## Calculated longitudinal speed of sound, elastic constant C13 and mean nearest-neighbour distance for crystals of space group P-3m1

Listed below are longitudinal speed of sound, elastic constant C13 and mean nearest-neighbour distance of 12 crystals of space group P-3m1. All values were calculated with PBEsol using VASP.

\begin{tabular}{lrrr}
\hline
crystal & longitudinal speed of sound (km/s) & C13 (GPa) & mean nearest-neighbour distance (Å) \\
\hline
Sc5InN6 & 8.82 & 101 & 2.24 \\
Y2AlN3 & 7.54 & 96 & 2.28 \\
Mg2GeO4 & 7.08 & 62 & 1.85 \\
HfTa2C3 & 6.62 & 188 & 2.24 \\
Al2Cu & 6.30 & 87 & 2.54 \\
SrCa2P2 & 5.24 & 31 & 2.90 \\
Hf2TeN2 & 4.90 & 84 & 2.31 \\
Y3Mg2In & 4.46 & 16 & 3.18 \\
SrMg2Sb2 & 4.25 & 23 & 2.96 \\
AgPt & 4.14 & 125 & 2.77 \\
CdPb2Te2S & 3.22 & 42 & 2.98 \\
RbAu3Se2 & 1.76 & 12 & 2.65 \\
\hline
\end{tabular}

Mean nearest-neighbour distance ranges from 1.85 Å for Mg2GeO4 to 3.18 Å for Y3Mg2In. Where the longitudinal speed of sound is higher, the mean nearest-neighbour distance is mostly smaller. An exception is Y3Mg2In. Its longitudinal speed of sound, 4.46 km/s, is higher than that of RbAu3Se2, 1.76 km/s, but its mean nearest-neighbour distance, 3.18 Å, is larger than the 2.65 Å of RbAu3Se2.